For 11 crystals of space group P6_3/mmc, the densities of states near the Fermi level were calculated with PBEsol using the unnamed plane-wave code, and the results are collected in the following table. The mean atomic mass given in the table is not a calculated result but follows directly from the chemical formula.

```
crystal  mean atomic mass (u)  DOS within 0.2 eV of the Fermi level (states/eV per atom)
Nb2GeC                     68                                                      0.386
Zr2S                       72                                                      0.435
Al3Au                      69                                                      0.447
Hf2S                      130                                                      0.448
Pt3Sn                     176                                                      0.565
MnGaPt                    107                                                      0.576
VRh3                       90                                                      0.592
Ti2InB                     55                                                      0.618
Ti2S                       43                                                      0.702
Ti3Sb                      66                                                      1.357
DyZnTl                    144                                                      2.224
```

The mean atomic mass and the density of states near the Fermi level do not appear to be related in any consistent way for these crystals. No steady rise or fall of the density of states near the Fermi level is seen in Ti2S 0.702 states/eV per atom, Zr2S 0.435 states/eV per atom, Hf2S 0.448 states/eV per atom, a series whose members differ only in one element taken from successive rows of the same group.